The table below gives the net spin moment per atom and surface energy for 18 films that contain aluminium, all of them calculated with PBEsol in VASP.

| crystal | crystal structure | film | net moment per atom (μB) | surface energy (J/m²) |
|---|---|---|---|---|
| AlFeF5(100) | Immm | 7.2 Å | 0.571 | 0.65 |
| Al2CoAg(110) | P4/mmm | 6.1 Å | 0.087 | 1.66 |
| Al2Co(11-20) | P-3m1 | 6.9 Å | 0.262 | 1.77 |
| AlCo2Rh(110) | Pmmm | 4.2 Å | 0.896 | 1.85 |
| Mn2AlCu(110) | Pmmm | 4.3 Å | 1.667 | 1.88 |
| MnAl(101) | P4/mmm | 10.7 Å | 1.195 | 2.00 |
| AlGaFe3(10-11) | R-3m | 12.5 Å | 1.066 | 2.06 |
| AlCoRu(001) | Cmcm | 6.4 Å | 0.689 | 2.09 |
| AlCo(001) | C2/m | 7.8 Å | 0.159 | 2.17 |
| AlCoCuW(110) | P4mm | 3.9 Å | 0.205 | 2.17 |
| AlNi3(111) | Cu3Au type | 8.1 Å | 0.179 | 2.19 |
| Al4Co3Ni2Ru3(100) | P2/m | 18.2 Å | 0.208 | 2.36 |
| AlFe(110) | CsCl type | 6.0 Å | 0.784 | 2.38 |
| AlCo2Pt(100) | I4/mmm | 5.5 Å | 0.726 | 2.40 |
| Al2CoRu(110) | Heusler | 4.1 Å | 0.323 | 2.62 |
| Al6Co2NiRu3(10-10) | P-3m1 | 10.7 Å | 0.060 | 2.86 |
| MnAlFe2(110) | Heusler | 7.9 Å | 0.884 | 2.97 |
| Mn2AlB2(100) | Cmmm | 4.3 Å | 0.795 | 3.49 |

In this set, the net spin moment per atom is largest for Mn2AlCu(110) and smallest for Al6Co2NiRu3(10-10), at 1.667 μB and 0.060 μB respectively. The net spin moments per atom and surface energies in the table do not vary together in any evident manner. A similar surface energy does not imply a similar net spin moment per atom here. The surface energy of AlCo2Rh(110) is 1.85 J/m² and that of Mn2AlCu(110) is 1.88 J/m², but their net spin moments per atom are 0.896 μB and 1.667 μB.